**Crystals that contain selenium, density and longitudinal speed of sound**

Calculated density and longitudinal speed of sound for 14 crystals that contain selenium (MACE-MPA-0, MACE).

\begin{tabular}{lrrr}
\hline
crystal & structure & density (g/cm³) & longitudinal speed of sound (km/s) \\
\hline
Ca2MgSe3 & Cc & 2.890 & 3.892 \\
Zn2TeSe & P3m1 & 5.242 & 3.847 \\
Zn4Cd2TeSe2S3 & Cm & 4.854 & 3.956 \\
RuTeSe & Pmn2\_1 & 8.053 & 5.319 \\
Zn6Te5Se & P31m & 5.338 & 3.771 \\
Pb2SeS & C2/m & 7.589 & 3.181 \\
Ir3RuSe8 & R-3 & 9.818 & 5.391 \\
Cu2GeSe3 & Cm & 5.398 & 3.702 \\
GeSe & R3m & 5.353 & 3.053 \\
RbLaSeO & Pmm2 & 4.014 & 3.396 \\
Al2Ag2SeS3 & C2 & 4.074 & 4.392 \\
Hg4Te2SeS & Pmm2 & 7.345 & 2.781 \\
MgZnH4Se2O10 & P-1 & 3.346 & 4.910 \\
In2SeS & P4/nmm & 5.756 & 2.865 \\
\hline
\end{tabular}

The highest longitudinal speed of sound in the table is that of Ir3RuSe8 (5.391 km/s), the lowest that of Hg4Te2SeS (2.781 km/s). Sorting by longitudinal speed of sound does not put the density in any recognisable order.